This table covers 10 crystals of space group Cm. It gives their density, maximum zone-centre phonon frequency without LO shift and refractive index, calculated with r2SCAN. The program was the unnamed code. Mean atomic mass comes from the chemical formula alone, not from the calculations.

```
crystal,mean atomic mass (u),density (g/cm³),"max. phonon at Γ, no LO shift (cm⁻¹)",long-wavelength refractive index
Zn3CdSeS3,60,4.62,323.76,2.372
YAlGa4N6,40,5.45,751.82,2.336
Na3Y3Se5S,64,4.20,243.98,2.293
MgCd5S6,65,4.33,336.26,2.262
HfTiO4,48,6.05,882.08,2.122
NbGa2SbO8,40,5.38,923.80,1.998
CaMg2ZnCd2O6,40,4.67,593.14,1.942
CuAg2C3S3N3,38,3.06,2203.41,1.934
HfSnO4,60,6.99,871.65,1.926
La2SiGeO7,45,4.85,969.27,1.807
```

CuAg2C3S3N3 has the highest maximum zone-centre phonon frequency without LO shift in the table, 2203.41 cm⁻¹. Na3Y3Se5S has the lowest maximum zone-centre phonon frequency without LO shift, 243.98 cm⁻¹. There is a negative tendency. Where the maximum zone-centre phonon frequency without LO shift is higher, the refractive index is mostly lower.

Not every pair fits. For YAlGa4N6 the maximum zone-centre phonon frequency without LO shift is 751.82 cm⁻¹ and the refractive index is 2.336. For MgCd5S6 they are 336.26 cm⁻¹ and 2.262. The refractive index of YAlGa4N6 is higher, although its maximum zone-centre phonon frequency without LO shift is higher. The tendency also fails for HfTiO4 compared with CaMg2ZnCd2O6. HfTiO4 has the higher maximum zone-centre phonon frequency without LO shift (882.08 cm⁻¹ against 593.14 cm⁻¹). Its refractive index is nevertheless higher (2.122 against 1.942). Split the table. The 3 crystals that contain cadmium average 417.72 cm⁻¹ in maximum zone-centre phonon frequency without LO shift. The others average 978.00 cm⁻¹.